For 6 crystals of space group Cmcm, the densities of states near the Fermi level listed in the table are results of calculations carried out with ABINIT at the PBEsol level. The crystal structures used here had previously been relaxed with PBE. Unlike the other entries, the mean atomic mass is taken from the formula rather than from the calculations.

| crystal | mean atomic mass (u) | DOS within 0.2 eV of the Fermi level (states/eV per atom) |
|---|---|---|
| YbSi | 101 | 1.915 |
| TiSi2 | 35 | 0.270 |
| Re3B | 142 | 0.569 |
| Mo3B | 75 | 0.668 |
| VB | 31 | 0.310 |
| CaSi | 34 | 0.464 |

At one end of the range of densities of states near the Fermi level stands YbSi with 1.915 states/eV per atom, at the other TiSi2 with 0.270 states/eV per atom. In most of these crystals a higher density of states near the Fermi level is matched by a higher mean atomic mass, although this holds as a tendency rather than a rule. One pair that goes against it is YbSi and Re3B. Although YbSi has the higher density of states near the Fermi level, 1.915 states/eV per atom compared with 0.569 states/eV per atom, its mean atomic mass of 101 u is lower than the 142 u of Re3B.